### Calculated maximum atomic spin moment and maximum gap near the Fermi level for platinum-doped crystals

The following table covers 9 platinum-doped crystals and gives their maximum atomic spin moment and maximum gap near the Fermi level as calculated with HSE06 in VASP. The structures are relaxed with r2SCAN first and then used as they are.

\begin{tabular}{lrrrr}
\hline
crystal & crystal structure & defect & max. spin moment of an atom (μB) & max. gap near the Fermi level (eV) \\
\hline
Ba6Ni5O15 & R32 & Pt-doped, cell of 26 atoms & 1.7 & 2.2 \\
SrNi4O8 & R-3m & Pt-doped, cell of 26 atoms & 1.7 & 0.8 \\
GaN & wurtzite & Pt-doped, cell of 36 atoms & 1.5 & 1.7 \\
MgO & rock salt & Pt-doped, cell of 54 atoms & 1.3 & 3.0 \\
ZnO & wurtzite & Pt-doped, cell of 36 atoms & 1.3 & 1.7 \\
ZnS & P6\_3mc & Pt-doped, cell of 32 atoms & 1.0 & 1.1 \\
WO3 & P4/nmm & Pt-doped, cell of 32 atoms & 0.8 & 1.6 \\
RhBO3 & R-3c & Pt-doped, cell of 40 atoms & 0.6 & 1.5 \\
Al2O3 & R-3c & Pt-doped, cell of 40 atoms & 0.6 & 2.5 \\
\hline
\end{tabular}

In this set the maximum atomic spin moment does not follow the maximum gap near the Fermi level in any clear way.